Listed below are the minimum direct gap, effective electron mass and volume per atom of 13 crystals that contain gallium, as calculated in GPAW with PBE.

| crystal | structure | minimum direct gap (eV) | electron mass (mₑ) | volume per atom (Å³) |
|---|---|---|---|---|
| VGaC2 | R3m | 1.35 | 0.588 | 12.4 |
| GaBO3 | R-3c | 3.62 | 0.527 | 9.0 |
| YGaN2 | P-4m2 | 1.67 | 0.217 | 15.1 |
| ScGaN2 | R3m | 2.15 | 0.213 | 13.4 |
| GaAlN2 | R3m | 2.43 | 0.209 | 11.4 |
| CaGaGeH | P3m1 | 0.81 | 0.208 | 18.1 |
| YGaN2 | P3m1 | 1.01 | 0.133 | 15.2 |
| Al2GaAs3 | I-4m2 | 1.10 | 0.077 | 23.7 |
| GaCuSeS | Cc | 0.30 | 0.065 | 21.1 |
| GaInP2 | P-4m2 | 0.75 | 0.065 | 23.7 |
| Ga3AlAs4 | Pmm2 | 0.52 | 0.034 | 23.9 |
| Al3Ga2InSb6 | C2 | 0.38 | 0.031 | 30.9 |
| Ga3AlAs4 | Amm2 | 0.44 | 0.030 | 23.9 |

Crystals with a larger volume per atom tend to have a smaller effective electron mass, although the relation is not strict. YGaN2 (P-4m2) departs from this tendency: its volume per atom is larger than that of GaAlN2 (15.1 Å³ against 11.4 Å³), yet its effective electron mass is larger (0.217 mₑ against 0.209 mₑ). A mean effective electron mass of 0.047 mₑ is found for the 3 crystals that contain arsenic, compared with 0.226 mₑ for the rest of the table.